### Table: lattice parameter a and formation energy of crystals of space group P6_3/mmc that contain carbon

For 13 crystals of space group P6_3/mmc that contain carbon, the table lists lattice parameter a and formation energy. These are calculated values, obtained with SevenNet-0 in SevenNet 0.13.0.

\begin{tabular}{lrr}
\hline
crystal & a (Å) & formation energy (eV/atom) \\
\hline
V2AlC & 2.91 & -0.5499 \\
TiW3C2 & 2.98 & 0.0293 \\
V2GeC & 3.01 & -0.5503 \\
HfW3C2 & 3.03 & 0.0061 \\
Ti2AlC & 3.07 & -0.7808 \\
Nb2AlC & 3.14 & -0.5563 \\
Zr2CO & 3.25 & -1.7081 \\
Zr2TiC & 3.27 & -0.3785 \\
Nb2SnC & 3.28 & -0.4656 \\
Nb3Al3C5 & 3.29 & -0.3669 \\
Hf3Al3C5 & 3.33 & -0.6477 \\
Zr2CS & 3.44 & -1.3528 \\
TaC & 3.69 & -0.4371 \\
\hline
\end{tabular}

The lattice parameter a and the formation energy seem to vary quite independently of each other in these crystals. Of all the crystals here, TaC has the largest lattice parameter a (3.69 Å) and V2AlC the smallest (2.91 Å).